**Progress table: maximum atomic spin moment, work function and density of states near the Fermi level of films with (110) faces that contain nickel**

In this round I calculated maximum atomic spin moment, work function and density of states near the Fermi level for 13 films with (110) faces that contain nickel using VASP 6.6.1 with r2SCAN, and I list the values here. All structures were relaxed beforehand with PBEsol, and I kept them fixed for the calculations reported here.

```
crystal	crystal structure	film	max. spin moment of an atom (μB)	work function (eV)	DOS within 0.2 eV of the Fermi level (states/eV per atom)
MnFeNiPd(110)	P4mm	3.8 Å	4.1	4.47	0.736
MnFe2Ni3(110)	Pmmm	4.0 Å	3.8	4.71	0.706
CoNi(110)	P4/mmm	5.1 Å	2.1	4.63	0.923
FeCoNi2(110)	Pmmm	6.0 Å	3.1	4.98	0.724
Ni(110)	fcc	7.3 Å	0.9	4.17	1.025
FeNi(110)	P4/mmm	10.5 Å	3.2	4.58	0.767
CoNiCu(110)	Imm2	10.1 Å	2.0	4.89	0.772
AlCoNiRu(110)	F-43m	4.1 Å	1.8	4.64	0.861
NiCu(110)	C2/m	4.7 Å	0.8	4.24	0.809
CoNiPd2(110)	Pmmm	4.3 Å	2.2	4.99	1.059
MnNi2Sn(110)	Heusler	6.3 Å	4.0	4.58	0.463
CoNiPt(110)	I4mm	5.6 Å	2.2	5.09	1.000
NiPt(110)	P4/mmm	9.5 Å	1.0	5.25	1.063
```

I see a general tendency for a larger maximum atomic spin moment to go with a lower density of states near the Fermi level. I note an exception in CoNiPd2(110) compared with NiCu(110): its maximum atomic spin moment is larger (2.2 μB versus 0.8 μB), while its density of states near the Fermi level is higher (1.059 states/eV per atom versus 0.809 states/eV per atom). Of the crystals in the table, MnFeNiPd(110) has the largest maximum atomic spin moment (4.1 μB) and NiCu(110) the smallest maximum atomic spin moment (0.8 μB).